Density and lattice parameter a in crystals with the rock-salt structure that contain boron

The table lists the calculated density and lattice parameter a of 8 crystals with the rock-salt structure that contain boron, obtained with PET-OMAD-S in UPET. Mean atomic masses derive from the formulas, not from the calculations.

```
crystal  mean atomic mass (u)  density (g/cm³)  a (Å)
BN                       12.4             3.90  3.483
VB                       30.9             5.34  4.250
TaB                      95.9            13.36  4.569
TiB                      29.3             4.31  4.490
ZrB                      51.0             5.89  4.865
BP                       20.9             3.54  4.281
BAs                      42.9             5.96  4.572
HfB                      94.7            11.41  4.794
```

Among these crystals the density is highest for TaB (13.36 g/cm³) and lowest for BP (3.54 g/cm³). Crystals with a higher density generally have a higher mean atomic mass. BN departs from this: its density is higher than that of BP (3.90 g/cm³ against 3.54 g/cm³), yet its mean atomic mass is lower (12.4 u against 20.9 u). Although the atoms of BP are heavier than those of BN, each occupies 9.8 Å³ against 5.3 Å³, which makes BP the less dense crystal. In the series BN 3.90 g/cm³, BP 3.54 g/cm³, BAs 5.96 g/cm³, where one element moves down a group of the periodic table, the density does not change in one direction throughout.